Calculated electron affinity, mean nearest-neighbour distance, surface energy and ionisation energy of films with (11-20) faces

For 7 films with (11-20) faces, the electron affinity, mean nearest-neighbour distance, surface energy and ionisation energy listed here were obtained from calculations with r2SCAN, carried out in the unnamed code.

```
crystal            crystal structure    film  electron affinity (eV)  mean nearest-neighbour distance (Å)  surface energy (J/m²)  ionisation energy (eV)
Mg2ZnCdO4(11-20)                P3m1   8.3 Å                    3.79                               1.9530                  1.148                     5.7
Ga4InP5(11-20)                   R3m   7.8 Å                    4.02                               2.3511                  0.802                     5.6
Ga2In2AsN3(11-20)                R3m   3.5 Å                    3.69                               1.9646                  0.691                     5.6
In4AsP3(11-20)                   R3m   8.4 Å                    3.88                               2.5426                  0.658                     5.4
AlInSbAs(11-20)                 P3m1  17.3 Å                    4.16                               2.5482                  0.534                     5.1
Zn3HgS4(11-20)                  P3m1   7.7 Å                    4.03                               2.3016                  0.371                     6.3
AmRbO2F2(11-20)                 R-3m   4.2 Å                    3.23                               2.1474                  0.265                     4.1
```

Of the crystals in the table, AlInSbAs(11-20) has the largest electron affinity, at 4.16 eV, and AmRbO2F2(11-20) the smallest, at 3.23 eV. As a rule, the electron affinity and the mean nearest-neighbour distance rise together in this table, although individual crystals may depart from this. An exception is found in Mg2ZnCdO4(11-20) and AmRbO2F2(11-20). The electron affinity of Mg2ZnCdO4(11-20) is larger (3.79 eV against 3.23 eV), but its mean nearest-neighbour distance, at 1.9530 Å, is smaller than that of AmRbO2F2(11-20), at 2.1474 Å.